We calculated the distance to the site's neighbours, density of states near the Fermi level and change in volume per atom of 8 point defects in crystals that contain oxygen with HISS, using the unnamed code, and the results are given below.

| crystal | crystal structure | defect | mean distance to neighbours (Å) | DOS within 0.4 eV of the Fermi level (states/eV per atom) | change in volume (%) |
|---|---|---|---|---|---|
| Ca2CuO3 | Immm | Li-doped, cell of 30 atoms | 1.97 | 0.095 | -0.8 |
| RuO2 | P4_2/mnm | Br-doped, cell of 24 atoms | 2.26 | 0.120 | 5.7 |
| Sr2RuO4 | I4/mmm | 12.5% Cl | 2.32 | 0.140 | 11.6 |
| IrO2 | rutile | 12.5% Se | 1.82 | 0.187 | -0.6 |
| Ti2O3 | R-3c | 16.7% F | 2.27 | 0.205 | 1.4 |
| SrCu2O3 | Cmmm | 5.56% F | 2.12 | 0.212 | 0.9 |
| NbO | Pm-3m | 4.17% W | 2.06 | 0.238 | -0.3 |
| Ti2O | CdI2 type | S-doped, cell of 27 atoms | 2.26 | 0.244 | 3.7 |

Where the distance to the site's neighbours was larger, the change in volume per atom was usually larger too. This did not hold for Ti2O3 with 16.7% F and Br-doped RuO2. Ti2O3 with 16.7% F had a larger distance to the site's neighbours (2.27 Å, against 2.26 Å for Br-doped RuO2), and yet its change in volume per atom was smaller: 1.4 % against 5.7 %. At the top of the range in distance to the site's neighbours stood Sr2RuO4 with 12.5% Cl with 2.32 Å, and at the bottom IrO2 with 12.5% Se with 1.82 Å.